### Maximum atomic spin moment, volume per atom and formation energy for a set of crystals that contain lead

For 13 crystals that contain lead I computed the maximum atomic spin moment, volume per atom and formation energy with PBE+U in VASP 6.6.1, and the results are collected in the table below.

| crystal | structure | max. spin moment of an atom (μB) | volume per atom (Å³) | formation energy (eV/atom) |
|---|---|---|---|---|
| Eu2PbBi2 | Ibam | 6.8 | 39.95 | −0.53 |
| SrLiEuPb3 | Fmmm | 6.8 | 31.61 | −0.39 |
| BaLi4Eu2Pb8 | C2/m | 6.8 | 29.60 | −0.36 |
| K6NiPbO5 | P-1 | 1.7 | 23.00 | −1.40 |
| EuNi2Sn3Pb | Pnma | 6.7 | 22.12 | −0.27 |
| RbCrPbO4 | Pnma | 1.0 | 17.86 | −1.83 |
| V2Pb2O6F | P1 | 1.0 | 13.93 | −2.15 |
| Fe2Ge4Pb3O14 | P321 | 4.2 | 13.91 | −1.86 |
| CaV2Pb2O7 | Cmc2_1 | 1.0 | 13.82 | −2.33 |
| V2PbF8 | I4/mmm | 1.9 | 13.68 | −2.95 |
| V2Fe7Pb4O17 | P1 | 4.3 | 13.37 | −1.71 |
| Ca2Fe2PbO7 | Cmc2_1 | 4.2 | 12.48 | −2.14 |
| SrCr3Pb2O9 | Fmm2 | 2.9 | 12.00 | −2.07 |

The formation energy is highest for EuNi2Sn3Pb, at −0.27 eV/atom, and lowest for V2PbF8, at −2.95 eV/atom. There is a general tendency for the maximum atomic spin moment to be larger where the formation energy is higher, with some exceptions. One pair that goes against the trend is K6NiPbO5 and Ca2Fe2PbO7. The formation energy is −1.40 eV/atom for K6NiPbO5 and −2.14 eV/atom for Ca2Fe2PbO7, while the maximum atomic spin moment is 1.7 μB and 4.2 μB, so the maximum atomic spin moment of K6NiPbO5 is smaller despite its higher formation energy. Splitting the table, the 4 crystals that contain europium come to a mean formation energy of −0.39 eV/atom, and the others to −2.05 eV/atom. RbCrPbO4 and Fe2Ge4Pb3O14 are close in formation energy (−1.83 eV/atom compared with −1.86 eV/atom) while their maximum atomic spin moment values, 1.0 μB and 4.2 μB, are well apart.

Whether all of these crystals can actually be made is not something these calculations can answer, and some have so far existed only on paper.